Table 1 lists the band gap and ionisation energy of 13 films with (11-20) faces. I calculated all values with PBEsol in GPAW 26.7.0. For the geometries, I used structures relaxed beforehand with a different method, PBE.

```
crystal           crystal structure                   film  band gap (eV)  ionisation energy (eV)
ZnCdHgSe3(11-20)               P3m1                  6.4 Å          1.252                   5.607
ZnCdSe2(11-20)                 P3m1                  6.3 Å          1.835                   5.900
GaAlP2(11-20)                   R3m                  7.8 Å          1.290                   5.611
GeTe(11-20)                     R3m                 16.9 Å          0.704                   4.722
AlBPN(11-20)                   P3m1                 11.1 Å          1.479                   4.959
NaYF4(11-20)                   R-3m                  7.9 Å          6.149                   7.707
AlGaIn2P4(11-20)               P3m1                  6.1 Å          1.172                   5.554
Cd2TeS(11-20)                   R3m                  6.7 Å          1.447                   5.581
ZnCdTeSe(11-20)                P3m1                  8.7 Å          1.464                   5.524
GaBSb2(11-20)                   R3m                  4.0 Å          0.971                   4.916
AlGaCu2O4(11-20)              P-3m1                  4.4 Å          0.808                   4.708
GaAlSb2(11-20)                  R3m                  8.8 Å          0.701                   4.758
Sc3Al2BN6(11-20)                  –  9 Å, B at the surface          0.776                   3.700
```

At 6.149 eV, the band gap of NaYF4(11-20) is the largest in the table. The smallest band gap, 0.701 eV, belongs to GaAlSb2(11-20). Crystals with a larger band gap tend to have a higher ionisation energy as well, although the trend is not strict. The trend breaks down for AlBPN(11-20) relative to ZnCdHgSe3(11-20). Its band gap is larger, at 1.479 eV against 1.252 eV, but its ionisation energy is lower, at 4.959 eV against 5.607 eV.